## Films that contain lithium: surface energy and mean nearest-neighbour distance

Calculations with PET-MAD-S 1.6 in UPET gave the surface energy and mean nearest-neighbour distance of 9 films that contain lithium, which are collected in this table.

| crystal | crystal structure | film | surface energy (J/m²) | mean nearest-neighbour distance (Å) |
|---|---|---|---|---|
| LiInTe2(11-20) | P3m1 | 4.5 Å | 0.2 | 2.689 |
| LiNbS3(11-20) | R3c | 9.5 Å | 0.3 | 2.306 |
| LiAgF2(100) | Pmn2_1 | 6.3 Å | 0.4 | 1.915 |
| Li2Sn5(100) | P4/mbm | 15.3 Å | 0.5 | 2.991 |
| Li2MgTl(110) | Heusler | 9.4 Å | 0.6 | 2.935 |
| LiCdAg2(110) | P4/mmm | 4.5 Å | 0.7 | 2.804 |
| Li2MgCd(110) | Heusler | 11.8 Å | 0.7 | 2.821 |
| LiNbO3(11-20) | R3c | 5.1 Å | 1.0 | 1.849 |
| LiCuPd2(110) | Heusler | 8.5 Å | 1.4 | 2.534 |

The calculated mean nearest-neighbour distance was largest for Li2Sn5(100) (2.991 Å) and smallest for LiNbO3(11-20) (1.849 Å). The surface energy and the mean nearest-neighbour distance appeared unrelated across the table.